# Table of volume per atom and density for crystals of space group P4mm

For 11 crystals of space group P4mm we calculated the volume per atom and density with PBE in VASP, and the results are gathered in the table below. While the other values are calculated, the mean atomic mass is read off from the composition given by the formula.

| crystal | volume per atom (Å³) | mean atomic mass (u) | density (g/cm³) |
|---|---|---|---|
| Hf3Ti5N8 | 10.52 | 55 | 8.8 |
| Hf3WCN3 | 11.53 | 97 | 13.9 |
| MgVOs2C4 | 11.87 | 63 | 8.8 |
| Al3FeNi3Ag | 12.56 | 53 | 7.0 |
| MnCoNiPt | 12.57 | 92 | 12.1 |
| Al2NiRu | 12.90 | 53 | 6.9 |
| TiAlNiIr | 13.72 | 81 | 9.9 |
| Re2WMoO12 | 13.83 | 53 | 6.3 |
| NaInO2 | 14.98 | 42 | 4.7 |
| Zr2Ge2PCl | 18.44 | 66 | 5.9 |
| EuPd2AsP | 18.74 | 94 | 8.3 |

Of all the crystals in the table, Hf3WCN3 has the highest density at 13.9 g/cm³, while NaInO2 has the lowest at 4.7 g/cm³. On the whole, the density follows the mean atomic mass: where the mean atomic mass is higher, the density tends to be higher too. One exception to this is Zr2Ge2PCl, which has a higher mean atomic mass than Al3FeNi3Ag (66 u against 53 u), yet its density of 5.9 g/cm³ is lower than the 7.0 g/cm³ of Al3FeNi3Ag. Although the atoms of Zr2Ge2PCl are heavier, it is the less dense of the two because they take up more room, with a volume per atom of 18.44 Å³ against 12.56 Å³ for Al3FeNi3Ag. Since density is the mean atomic mass divided by the volume per atom, this explains the difference. A further exception is found in EuPd2AsP and TiAlNiIr, where EuPd2AsP has the higher mean atomic mass of the two (94 u versus 81 u) while its density (8.3 g/cm³) is lower than that of TiAlNiIr (9.9 g/cm³). The comparison between EuPd2AsP and TiAlNiIr shows that heavier atoms do not guarantee a higher density. In EuPd2AsP the volume per atom is 18.74 Å³ against 13.72 Å³, which is enough to make it the less dense crystal, as density is mean atomic mass over volume per atom. Calculations of this kind do not tell us whether all of these crystals can actually be made, and some of them exist only on paper.